Here 11 crystals that contain oxygen are set side by side by their effective hole mass and effective electron mass. Every value was computed with RPBE using VASP. The geometry of each crystal came from an earlier relaxation with PBE, a method other than the one used for the values here.

| crystal | structure | hole mass (mₑ) | electron mass (mₑ) |
|---|---|---|---|
| KLiNb2O6 | R3m | 2.235 | 2.729 |
| NaLiNb2O6 | R3 | 2.734 | 1.592 |
| BaZrAl2O6 | R32 | 1.112 | 0.907 |
| ScPb2BiO6 | Imm2 | 1.007 | 0.654 |
| ZrHf2Si4SnO16 | Immm | 1.642 | 0.651 |
| NbPb2SbO6 | Amm2 | 0.478 | 0.612 |
| ZrHfGe2O8 | I-4m2 | 2.496 | 0.490 |
| ScInO3 | R3c | 1.865 | 0.402 |
| HfCdO3 | Cm | 1.473 | 0.345 |
| SiPb2O4 | I4/mmm | 0.886 | 0.336 |
| AlInCdO4 | R3m | 2.812 | 0.224 |

Of all the crystals listed, AlInCdO4 has the largest effective hole mass, namely 2.812 mₑ, and NbPb2SbO6 the smallest, namely 0.478 mₑ. Comparing the effective electron mass with the effective hole mass reveals no obvious pattern among these crystals. Taken as a group, the 3 crystals that contain lead reach an average effective hole mass of 0.790 mₑ, whereas the rest average 2.046 mₑ.